The distance to the site's neighbours and change in volume per atom of 11 point defects in crystals that contain antimony were calculated with MACE-MPA-0 in MACE 0.3.16 and are listed below.

```
crystal,crystal structure,defect,mean distance to neighbours (Å),change in volume (%)
Ni3Sn2Sb2,C2/m,"25% Si, −1% biaxial strain in the (001) plane",2.464,-2.913
NbFeSb,half-Heusler,"Se-doped, cell of 24 atoms",2.527,-1.457
Al3Ga3SbAs5,P3m1,16.7% Ge,2.637,0.921
LaPd2Sb2,P4/nmm,25% Pb,2.760,1.605
Al2Ga3InSb6,P31m,"Cd-doped, cell of 36 atoms",2.837,1.076
AlGaInSb2P,C222_1,"Pb-doped, cell of 24 atoms",2.900,2.726
Al3In2Sb5,R3m,"Pb-doped, cell of 30 atoms",2.931,0.822
AlGa2In3Sb6,P3m1,"Pb-doped, cell of 36 atoms",2.946,0.772
Sb4Te5Se,Cm,12.5% Si,2.986,-0.150
GaInSb2,P3m1,16.7% Pb,3.004,2.940
Nb3Sb,P4_2/mmc,"V-doped, −2.4% biaxial strain in the (001) plane, cell of 32 atoms",3.025,-0.410
```

Distance to the site's neighbours and change in volume per atom appear unrelated in these data.